### Screening of crystals of four elements: elastic constant C44 and shear modulus

The table below lists the elastic constant C44 and shear modulus of 13 crystals of four elements, calculated with MACE-MPA-0 in MACE. The mean atomic mass given in the table is not a calculated quantity. It follows directly from the chemical formula.

```
crystal               mean atomic mass (u)  C44 (GPa)  shear modulus (GPa)
Hf2Nb3VN6 (P3m1)                     64.22     131.72                91.43
Fe3CoNiPt (P4mm)                     80.04     109.90                73.19
KScTi2O6 (Fm-3m)                     27.58      84.56                98.96
HfCoPdSi2 (I-4m2)                    80.00      74.93                70.69
HfNbVN3 (I4mm)                       60.73      65.35               105.98
HfMo2SnO8 (P-4m2)                    51.42      33.53                78.57
ZnBe3Te2S2 (R3m)                     51.47      31.40                33.97
Ti2ZnCdO6 (R3)                       36.95      27.76                47.60
Li4In2CoAu (R3m)                     64.16      22.72                25.92
Al2CuAgTe4 (I-42m)                   91.97      22.15                17.05
Cd2Sn2Te3Se (P4/mmm)                115.50      14.51                19.36
Mg4CdTeS4 (R3m)                      46.55      12.21                14.92
Ti4CdP4S (I4/mmm)                    45.98       8.36                19.83
```

- With a shear modulus of 105.98 GPa, HfNbVN3 stands at the top of the set. Mg4CdTeS4 stands at the bottom, with 14.92 GPa.
- In the majority of cases, the crystals of higher elastic constant C44 are also those of higher shear modulus.
- One departure from the trend concerns Fe3CoNiPt and HfNbVN3. With 109.90 GPa against 65.35 GPa, Fe3CoNiPt has the higher elastic constant C44, but its shear modulus (73.19 GPa) is lower than that of HfNbVN3 (105.98 GPa).
- The comparison of HfCoPdSi2 with HfMo2SnO8 gives a further exception. With 74.93 GPa, the elastic constant C44 of HfCoPdSi2 is higher than the 33.53 GPa of HfMo2SnO8, whereas the shear modulus of HfCoPdSi2, at 70.69 GPa, is lower than that of HfMo2SnO8, at 78.57 GPa.
- Of the crystals in the table, 4 contain hafnium. Their shear modulus averages 86.67 GPa, against 38.98 GPa for the others.